# Ionisation energy and band gap of films that contain strontium

Below are 7 films that contain strontium. For each, ionisation energy and band gap were calculated with r2SCAN+D4, using VASP. The crystal structures were relaxed beforehand with PBEsol, a different method.

```
crystal,crystal structure,film,ionisation energy (eV),band gap (eV)
Sr4H7Br(001),–,"14 Å, Br at the surface",6.2,3.751
Sr2MgH6(10-10),P-3m1,18.7 Å,3.0,2.246
SrTe(110),rock salt,18.7 Å,4.3,1.772
Sr4H7F(001),–,"14 Å, F at the surface",4.3,3.558
Sr2CN2Cl2(010),C2/m,6.3 Å,4.7,3.603
SrZn2Sb2(10-11),P-3m1,10.4 Å,4.3,0.544
Sr4H7Cl(001),–,"14 Å, Cl at the surface",5.8,3.727
```

Crystals with a higher ionisation energy mostly have a larger band gap as well. Compare SrZn2Sb2(10-11) and Sr2MgH6(10-10). For SrZn2Sb2(10-11), the ionisation energy is 4.3 eV, for Sr2MgH6(10-10) it is 3.0 eV. So the ionisation energy of SrZn2Sb2(10-11) is higher. But the band gap of SrZn2Sb2(10-11), 0.544 eV, is smaller than that of Sr2MgH6(10-10), 2.246 eV. The ionisation energy is highest for Sr4H7Br(001) (6.2 eV) and lowest for Sr2MgH6(10-10) (3.0 eV).